### Calculation of transverse speed of sound and Young's modulus for crystals that contain strontium

Calculations were carried out with VASP at the PBEsol level for 16 crystals that contain strontium. The transverse speed of sound and Young's modulus obtained are listed below.

```
crystal         structure  transverse speed of sound (km/s)  Young's modulus (GPa)
SrMg3O4             Pm-3m                             4.779                    218
BaSrNbAlO6          F-43m                             4.252                    272
Sr2ZrSnO6          P4/mmm                             4.006                    235
BaSrHfTiO6            I-4                             3.809                    254
BaSr2Al3Si3H3          R3                             3.478                    101
SrPdO2             P4/mmm                             3.005                    157
Sr4TeO3             Pm-3m                             2.876                     95
Sr2SeO             P4/mmm                             2.860                     92
SrPd2P2            I4/mmm                             2.847                    147
Sr3PbSe4            Pm-3m                             2.231                     69
SrPd2As2           I4/mmm                             2.208                     99
SrCa3          Cu3Au type                             1.930                     19
SrAl2Te4             I422                             1.890                     43
SrPbTe2            P4/mmm                             1.800                     54
SrLa               P4/mmm                             1.402                     23
SrHg2              P6/mmm                             1.287                     42
```

Of all entries, SrMg3O4 has the highest transverse speed of sound and SrHg2 the lowest, with 4.779 km/s and 1.287 km/s respectively. A tendency is observed for the transverse speed of sound to be higher where the Young's modulus is higher. Not every pair fits. For BaSrHfTiO6 the Young's modulus is 254 GPa and the transverse speed of sound is 3.809 km/s. For SrMg3O4 they are 218 GPa and 4.779 km/s. The transverse speed of sound of BaSrHfTiO6 is lower, although its Young's modulus is higher. The mean transverse speed of sound is 3.655 km/s for the 7 crystals that contain oxygen and 2.119 km/s for those that do not.